Each row is one of 11 films that contain germanium, with its work function and mean nearest-neighbour distance as calculated with PBE in GPAW.

| crystal | crystal structure | film | work function (eV) | mean nearest-neighbour distance (Å) |
|---|---|---|---|---|
| VGeO4(010) | Cmmm | 9.7 Å | 5.4 | 1.87 |
| Ge3Cl(0001) | – | 10 Å, H-capped, Cl at the surface | 5.9 | 2.33 |
| NiSiGe(110) | half-Heusler | 9.9 Å | 4.7 | 2.38 |
| NiGe(010) | Pnma | 3.5 Å | 4.8 | 2.39 |
| NiRuSiGe(100) | P2_1 | 9.4 Å | 4.3 | 2.41 |
| Ge4Br(0001) | – | 13 Å, H-capped, Br at the surface | 5.5 | 2.43 |
| Pd2SiGe(110) | P4/mmm | 6.5 Å | 4.6 | 2.58 |
| TiMoSi2Ge2(110) | F222 | 4.2 Å | 4.6 | 2.58 |
| TiNbGe4(110) | F222 | 8.7 Å | 4.1 | 2.61 |
| NaCdAu2Ge2(100) | Imm2 | 6.4 Å | 3.9 | 2.69 |
| CaGe2(11-20) | CdI2 type | 6.1 Å | 4.0 | 2.78 |

Broadly, crystals with a larger work function have a smaller mean nearest-neighbour distance, though not every pair follows this. Not every pair fits. With 5.5 eV, Ge4Br(0001) has a larger work function than NiSiGe(110) (4.7 eV), and still its mean nearest-neighbour distance of 2.43 Å is larger than that of NiSiGe(110), 2.38 Å. If we look down the mean nearest-neighbour distance column, CaGe2(11-20) has the largest mean nearest-neighbour distance, 2.78 Å, while VGeO4(010) has the smallest mean nearest-neighbour distance, 1.87 Å.